Using CP2K with PBE, I calculated the density of states near the Fermi level, surface energy and band gap of 9 films that contain bismuth, and these are the values.

```
crystal	crystal structure	film	DOS within 0.2 eV of the Fermi level (states/eV per atom)	surface energy (J/m²)	band gap (eV)
ZnBi(001)	Pbca	12.7 Å	0.2	0.1	0.000
YBi(001)	rock salt	19.0 Å	0.1	0.5	0.000
CuAuSnBi(11-20)	P3m1	6.7 Å	0.5	0.6	0.000
PtBi2(001)	Pa-3	3.4 Å	0.5	0.6	0.000
NiPdBiSb(11-20)	P3m1	6.2 Å	0.8	0.8	0.000
La2BiO2(100)	I4/mmm	8.2 Å	0.3	0.8	0.000
RhBi(10-10)	NiAs type	14.5 Å	0.6	0.8	0.000
AlNiPdBi(100)	Pmn2_1	6.3 Å	0.6	0.9	0.000
HfPdBi(110)	I4mm	9.6 Å	0.7	1.0	0.000
```

The highest surface energy I found is that of HfPdBi(110) (1.0 J/m²). The lowest surface energy is that of ZnBi(001) (0.1 J/m²). Broadly, the density of states near the Fermi level rises with the surface energy across the table, though not in every case. This does not hold for AlNiPdBi(100) and NiPdBiSb(11-20). With 0.9 J/m² against 0.8 J/m², AlNiPdBi(100) has the higher surface energy, yet its density of states near the Fermi level is lower: 0.6 states/eV per atom against 0.8 states/eV per atom. Split by whether they contain palladium, the crystals give mean surface energies of 0.9 J/m² (the 3 that do) and 0.6 J/m² (the rest).